Calculated mean nearest-neighbour distance and minimum direct gap of crystals of space group Cmcm

The mean nearest-neighbour distance and minimum direct gap of 9 crystals of space group Cmcm appear in the table that follows. They come from calculations with r2SCAN, carried out in GPAW 26.7.0. We should add that the mean atomic mass comes from the formula of each crystal rather than from the calculations.

| crystal | mean nearest-neighbour distance (Å) | mean atomic mass (u) | minimum direct gap (eV) |
|---|---|---|---|
| C | 1.5227 | 12 | 3.766 |
| TlBr | 3.1231 | 142 | 2.493 |
| CsAuSe | 2.8505 | 136 | 2.308 |
| CsCu2Br3 | 2.6798 | 83 | 1.881 |
| NaCu2Br3 | 2.6115 | 65 | 1.830 |
| Ag2S | 2.4520 | 83 | 1.592 |
| CuI | 2.6982 | 95 | 0.844 |
| Ag2Te | 2.7087 | 114 | 0.595 |
| SiGe2 | 2.3937 | 58 | 0.450 |

The mean nearest-neighbour distance and the mean atomic mass broadly rise together: the crystals with a larger mean nearest-neighbour distance are, for the most part, those with a higher mean atomic mass. Compare NaCu2Br3 with Ag2S: NaCu2Br3 has the larger mean nearest-neighbour distance, 2.6115 Å as against 2.4520 Å, and yet its mean atomic mass (65 u) is lower than that of Ag2S (83 u). No crystal in the table exceeds the mean nearest-neighbour distance of TlBr, which is 3.1231 Å, and none falls below that of C, which is 1.5227 Å.